Computed electron affinity, surface energy and band gap for a set of films with (11-20) faces

We calculated the electron affinity, surface energy and band gap of 11 films with (11-20) faces at the PBE level with Quantum ESPRESSO. The values are listed in the table below.

| crystal | crystal structure | film | electron affinity (eV) | surface energy (J/m²) | band gap (eV) |
|---|---|---|---|---|---|
| ZnTe(11-20) | wurtzite | 4.4 Å | 2.94 | 0.2 | 2.68 |
| Sn2Pb3Se3S2(11-20) | R-3m | 6.4 Å | 3.96 | 0.5 | 0.29 |
| ScAlN2(11-20) | P3m1 | 8.3 Å | 2.17 | 1.4 | 2.10 |
| Al2Ga2PN3(11-20) | P3m1 | 5.0 Å | 4.00 | 1.0 | 1.18 |
| Al2CS(11-20) | P3m1 | 5.2 Å | 3.71 | 1.2 | 0.82 |
| Y2Te2O(11-20) | P-6m2 | 4.0 Å | 3.49 | 0.5 | 0.73 |
| Al2Ga2C3(11-20) | R-3m | 8.4 Å | 3.92 | 1.5 | 0.85 |
| Al2GaSb3(11-20) | P3m1 | 8.8 Å | 3.99 | 0.5 | 0.76 |
| K5BrCl4(11-20) | R-3m | 6.8 Å | 1.64 | 0.3 | 3.82 |
| Al2PN(11-20) | R3m | 7.0 Å | 3.94 | 0.5 | 1.36 |
| Mg3ZnO4(11-20) | P3m1 | 4.9 Å | 3.07 | 1.2 | 2.29 |

Al2Ga2C3(11-20) shows the highest surface energy of all entries, 1.5 J/m². At the other end of the range lies ZnTe(11-20), with 0.2 J/m². Within this set, the band gap shows no systematic dependence on the surface energy. Taking the 6 entries that contain aluminium separately, we obtain a mean surface energy of 1.0 J/m², against 0.5 J/m² for the rest of the table.